The table below lists the maximum atomic spin moment, density and lattice parameter a of 10 crystals with the rock-salt structure, all calculated with r2SCAN+rVV10 in VASP.

```
crystal  max. spin moment of an atom (μB)  density (g/cm³)  a (Å)
FeS                                 3.613              4.7   4.98
MnSe                                4.347              5.7   3.82
CrN                                 2.856              6.0   4.18
FeO                                 3.677              6.2   4.25
FeSe                                3.557              6.3   5.22
CoO                                 2.689              6.7   4.20
EuTe                                6.557              6.8   6.49
NiO                                 1.693              6.8   4.18
TmSb                                1.562              8.2   6.18
HoN                                 3.904             10.5   4.84
```

Knowing the maximum atomic spin moment of a crystal in this table tells one little about its density. Of all the crystals here, EuTe has the largest maximum atomic spin moment, at 6.557 μB, and TmSb the smallest maximum atomic spin moment, at 1.562 μB.